For 13 crystals of two elements, I calculated density, density of states near the Fermi level and volume per atom with r2SCAN in VASP, and the table collects them. Unlike the other columns, the mean atomic mass follows from the formula alone.

| crystal | density (g/cm³) | DOS within 0.2 eV of the Fermi level (states/eV per atom) | volume per atom (Å³) | mean atomic mass (u) |
|---|---|---|---|---|
| Ta3Sb2 (R-3m) | 12.312 | 0.539 | 21.212 | 157 |
| ZrRh (CsCl type) | 9.110 | 0.896 | 17.692 | 97 |
| ZrO (P-62m) | 6.910 | 0.029 | 12.884 | 54 |
| LiO (rock salt) | 2.396 | 1.225 | 7.949 | 11 |
| AlTc2 (I4/mmm) | 8.869 | 0.531 | 13.905 | 74 |
| WMo2 (CdI2 type) | 13.243 | 0.492 | 15.704 | 125 |
| FeAu3 (Cu3Au type) | 16.186 | 1.160 | 16.588 | 162 |
| SnC (Pmma) | 6.010 | 0.316 | 18.060 | 65 |
| ScTe (P6_3/mmc) | 5.619 | 0.568 | 25.496 | 86 |
| Ag2Sn3 (P-3m1) | 7.790 | 0.420 | 24.380 | 114 |
| Si9C (R3m) | 2.419 | 0.030 | 18.178 | 26 |
| Ni3Sn (Fm-3m) | 9.686 | 0.668 | 12.634 | 74 |
| GdCd (CsCl type) | 8.427 | 0.621 | 26.567 | 135 |

By and large, the density is higher for crystals whose mean atomic mass is higher. Ag2Sn3 goes against this: its mean atomic mass is higher than that of Ni3Sn (114 u against 74 u), yet its density is lower, 7.790 g/cm³ against 9.686 g/cm³.

It may look odd that Ag2Sn3 is less dense than Ni3Sn when its atoms are heavier. The explanation is the room they take up, 24.380 Å³ per atom against 12.634 Å³, and density is the mass divided by exactly that volume. One more exception concerns ScTe and ZrO. The mean atomic mass is 86 u for ScTe and 54 u for ZrO, so the mean atomic mass of ScTe is higher. Even so, ScTe ends up with a density of 5.619 g/cm³, which is lower than the 6.910 g/cm³ of ZrO. The reason ScTe is less dense than ZrO despite its heavier atoms is the volume per atom, 25.496 Å³ for ScTe against 12.884 Å³ for ZrO. Since density is mass divided by that volume, the larger volume wins. FeAu3 has the highest density here (16.186 g/cm³), and LiO the lowest (2.396 g/cm³).